# Volume per atom, bulk modulus, elastic constant C33 and elastic constant C44 of crystals that contain niobium

This table holds the volume per atom, bulk modulus, elastic constant C33 and elastic constant C44 of 21 crystals that contain niobium. The numbers come from PET-OMAD-S calculations run in UPET.

```json
[
  {"crystal": "TaNb2WGe4", "structure": "R3m", "volume per atom (Å³)": 17.34, "bulk modulus (GPa)": 144.6, "C33 (GPa)": 158, "C44 (GPa)": 90.0},
  {"crystal": "Ta2Nb", "structure": "CdI2 type", "volume per atom (Å³)": 17.65, "bulk modulus (GPa)": 166.6, "C33 (GPa)": 201, "C44 (GPa)": 34.7},
  {"crystal": "NbGaC2", "structure": "P-3m1", "volume per atom (Å³)": 12.72, "bulk modulus (GPa)": 173.4, "C33 (GPa)": 213, "C44 (GPa)": 68.6},
  {"crystal": "NbWO4", "structure": "I-4m2", "volume per atom (Å³)": 11.25, "bulk modulus (GPa)": 209.9, "C33 (GPa)": 309, "C44 (GPa)": 9.9},
  {"crystal": "Nb2C", "structure": "P-3m1", "volume per atom (Å³)": 13.83, "bulk modulus (GPa)": 186.8, "C33 (GPa)": 320, "C44 (GPa)": 36.8},
  {"crystal": "TiTaNb2C2", "structure": "P3m1", "volume per atom (Å³)": 13.51, "bulk modulus (GPa)": 184.2, "C33 (GPa)": 320, "C44 (GPa)": 46.2},
  {"crystal": "NbAlIr2", "structure": "P4/mmm", "volume per atom (Å³)": 14.48, "bulk modulus (GPa)": 240.2, "C33 (GPa)": 347, "C44 (GPa)": 137.7},
  {"crystal": "NbRh", "structure": "P4/mmm", "volume per atom (Å³)": 15.31, "bulk modulus (GPa)": 218.2, "C33 (GPa)": 350, "C44 (GPa)": 95.5},
  {"crystal": "Ti3Ta2Nb2N7", "structure": "R3m", "volume per atom (Å³)": 9.99, "bulk modulus (GPa)": 284.6, "C33 (GPa)": 392, "C44 (GPa)": 188.0},
  {"crystal": "Nb5C2N3", "structure": "R-3m", "volume per atom (Å³)": 10.77, "bulk modulus (GPa)": 282.8, "C33 (GPa)": 405, "C44 (GPa)": 158.4},
  {"crystal": "TiNb2N3", "structure": "P-3m1", "volume per atom (Å³)": 10.10, "bulk modulus (GPa)": 288.5, "C33 (GPa)": 410, "C44 (GPa)": 188.8},
  {"crystal": "TaNb2V2N5", "structure": "R3m", "volume per atom (Å³)": 9.73, "bulk modulus (GPa)": 297.5, "C33 (GPa)": 411, "C44 (GPa)": 158.1},
  {"crystal": "TaNbC2", "structure": "P3m1", "volume per atom (Å³)": 10.99, "bulk modulus (GPa)": 288.3, "C33 (GPa)": 424, "C44 (GPa)": 186.7},
  {"crystal": "Ti3Nb2CN4", "structure": "R3m", "volume per atom (Å³)": 9.90, "bulk modulus (GPa)": 271.9, "C33 (GPa)": 426, "C44 (GPa)": 189.7},
  {"crystal": "Nb2V2WC5", "structure": "R-3m", "volume per atom (Å³)": 9.96, "bulk modulus (GPa)": 298.6, "C33 (GPa)": 453, "C44 (GPa)": 182.8},
  {"crystal": "TaNb4N5", "structure": "R-3m", "volume per atom (Å³)": 10.50, "bulk modulus (GPa)": 336.8, "C33 (GPa)": 460, "C44 (GPa)": 212.3},
  {"crystal": "ZrNbC2", "structure": "P4/mmm", "volume per atom (Å³)": 11.79, "bulk modulus (GPa)": 247.9, "C33 (GPa)": 555, "C44 (GPa)": 123.1},
  {"crystal": "HfNb2N3", "structure": "P4/mmm", "volume per atom (Å³)": 10.83, "bulk modulus (GPa)": 278.3, "C33 (GPa)": 565, "C44 (GPa)": 107.4},
  {"crystal": "TaNb2C3", "structure": "P-6m2", "volume per atom (Å³)": 11.33, "bulk modulus (GPa)": 263.6, "C33 (GPa)": 609, "C44 (GPa)": 75.9},
  {"crystal": "Nb4CN3", "structure": "P4/mmm", "volume per atom (Å³)": 10.63, "bulk modulus (GPa)": 305.1, "C33 (GPa)": 617, "C44 (GPa)": 108.8},
  {"crystal": "TaNbIr6", "structure": "P-6m2", "volume per atom (Å³)": 14.59, "bulk modulus (GPa)": 328.2, "C33 (GPa)": 642, "C44 (GPa)": 150.6}
]
```

The volume per atom is largest for Ta2Nb (17.65 Å³) and smallest for TaNb2V2N5 (9.73 Å³). Compare the volume per atom and elastic constant C44 columns. Mostly, where the volume per atom is larger, the elastic constant C44 is lower.

Take NbRh and NbWO4. The volume per atom of NbRh is larger (15.31 Å³ vs. 11.25 Å³), but its elastic constant C44 is higher (95.5 GPa vs. 9.9 GPa). This goes against the trend. TaNbIr6 and TaNb2C3 are also an exception. TaNbIr6 has the larger volume per atom (14.59 Å³ against 11.33 Å³). But its elastic constant C44 is higher: 150.6 GPa against 75.9 GPa. For TaNb4N5 and Nb4CN3, the volume per atom is close: 10.50 Å³ versus 10.63 Å³. The elastic constant C44 is not close: 212.3 GPa versus 108.8 GPa.